Below are defect formation energy, maximum shift of a host atom and outward shift of the neighbours for 11 carbon vacancies. All values come from PET-OMat-S calculations run in UPET.

| crystal | crystal structure | defect | defect formation energy (eV) | max. shift of a host atom (Å) | mean outward shift of neighbours (Å) |
|---|---|---|---|---|---|
| Si2CO6 | C2 | C vacancy, cell of 35 atoms | 9.577 | 0.24 | 0.101 |
| TiTaNbC3 | I4mm | C vacancy (next to 1 Nb, 1 Ta and 4 Ti), cell of 29 atoms | 0.452 | 0.16 | 0.124 |
| Si4SnC5 | R3m | C vacancy (site 4 of 5), cell of 39 atoms | 2.715 | 0.12 | 0.082 |
| Zr2Ta5C7 | C2/m | C vacancy (site 3 of 4), cell of 27 atoms | 0.533 | 0.12 | 0.082 |
| TiMoC2 | R-3m | C vacancy, cell of 27 atoms | -0.315 | 0.11 | 0.100 |
| TiTa2C3 | I4/mmm | C vacancy (next to 5 Ta and 1 Ti), cell of 29 atoms | 0.508 | 0.09 | 0.081 |
| Zr2CS | P6_3/mmc | C vacancy, cell of 31 atoms | 2.582 | 0.08 | 0.076 |
| Zr3HfC3N | R3m | C vacancy (site 2 of 3), cell of 31 atoms | 1.659 | 0.07 | 0.068 |
| Zr5Al2C3 | R-3m | C vacancy (site 2 of 2), cell of 29 atoms | 2.843 | 0.07 | 0.066 |
| TaNbC2 | R-3m | C vacancy (next to 6 Nb), cell of 31 atoms | -0.154 | 0.07 | 0.068 |
| Hf4Al2CN | P-3m1 | C vacancy, cell of 31 atoms | 3.145 | 0.05 | 0.051 |

The largest maximum shift of a host atom belongs to the C vacancy in Si2CO6 with 0.24 Å, the smallest maximum shift of a host atom to the C vacancy in Hf4Al2CN with 0.05 Å. A larger outward shift of the neighbours tends to come with a larger maximum shift of a host atom. The C vacancy in TiMoC2 and the C vacancy in Si4SnC5 go against this. The C vacancy in TiMoC2 has the larger outward shift of the neighbours (0.100 Å against 0.082 Å), yet its maximum shift of a host atom, 0.11 Å, is smaller than that of the C vacancy in Si4SnC5, 0.12 Å. Similar outward shift of the neighbours does not mean similar maximum shift of a host atom: the C vacancy in Si2CO6 and the C vacancy in TiMoC2 have outward shifts of the neighbours of 0.101 Å and 0.100 Å, yet maximum shifts of a host atom of 0.24 Å and 0.11 Å.